**Mean nearest-neighbour distance and band gap of crystals that contain phosphorus**

We ran SCAN calculations in VASP 6.6.1 for 12 crystals that contain phosphorus and report their mean nearest-neighbour distance and band gap in the following table.

| crystal | mean nearest-neighbour distance (Å) | band gap (eV) |
|---|---|---|
| TaP (I4_1md) | 2.513 | 0.00 |
| SrPd2BiP (I4mm) | 2.660 | 0.00 |
| In4SbP3 (Amm2) | 2.583 | 0.00 |
| AlSbP2 (R3m) | 2.419 | 0.00 |
| InBPN (R3m) | 1.813 | 0.30 |
| In2AsP (P3m1) | 2.575 | 0.44 |
| Al6Sb3As2P (P31m) | 2.481 | 0.68 |
| K4ZnP2 (R-3m) | 2.819 | 1.33 |
| Al4GaP5 (Imm2) | 2.364 | 1.89 |
| Al2AsP (P3m1) | 2.394 | 2.05 |
| Ca2PI (P3m1) | 2.924 | 2.38 |
| Mg2PBr (P3m1) | 2.559 | 2.51 |

We see no clear connection between the band gap and the mean nearest-neighbour distance among these crystals.